Current results on band gaps for crystals of three elements

I have now computed band gaps for 8 crystals of three elements with HSEsol, running the unnamed code, and the results are collected in the following table. Before these calculations, the structures had been relaxed with r2SCAN+D3(BJ). Unlike the other columns, the mean atomic mass needs no calculation beyond the formula.

| crystal | structure | band gap (eV) | mean atomic mass (u) |
|---|---|---|---|
| PdTeSe | P-3m1 | 0.00 | 104 |
| Nb3ReSe8 | Cm | 0.00 | 91 |
| Al2PN | Amm2 | 0.32 | 25 |
| H3C4N | P-1 | 0.45 | 8 |
| Sb2TeSe2 | R-3m | 0.66 | 106 |
| MgSn3O4 | Pmm2 | 0.84 | 56 |
| Zr2SeS3 | Cm | 1.39 | 60 |
| BiTeF | P6_3mc | 1.55 | 119 |

I compared PdTeSe and Sb2TeSe2, whose mean atomic mass is almost the same at 104 u and 106 u. Their band gap, however, is clearly different, 0.00 eV for the first and 0.66 eV for the second. As far as these results go, there is no clear link between mean atomic mass and band gap.